Calculated formation energy and density of states near the Fermi level are given for 9 crystals of space group R3m. The calculations were done with PBEsol in SIESTA 5.4.2. The mean atomic mass is fixed by the formula. It is not obtained from the calculations.

```
crystal	formation energy (eV/atom)	mean atomic mass (u)	DOS within 0.2 eV of the Fermi level (states/eV per atom)
Ge4Sn2Pb3C	0.4819	116.2	0.184
GaBSb2	0.2811	81.0	0.042
Ga2Sb3As2P3	0.1105	74.7	0.226
Cu4TeSeS2	-0.0141	65.6	0.717
TiTaVC2	-0.6876	60.8	0.412
Al2Ni2Cu3	-0.1118	51.7	0.486
AlB4As5	0.0159	44.5	0.080
Fe2NF	-0.7070	36.2	0.645
Si5SnC4	0.8264	30.7	0.225
```

The density of states near the Fermi level ranges from 0.042 states/eV per atom for GaBSb2 to 0.717 states/eV per atom for Cu4TeSeS2. A tendency is seen between formation energy and density of states near the Fermi level. Where the formation energy is higher, the density of states near the Fermi level is mostly lower. Against this tendency, the density of states near the Fermi level of Cu4TeSeS2 (0.717 states/eV per atom) is higher than that of TiTaVC2 (0.412 states/eV per atom), although Cu4TeSeS2 has a higher formation energy (-0.0141 eV/atom against -0.6876 eV/atom).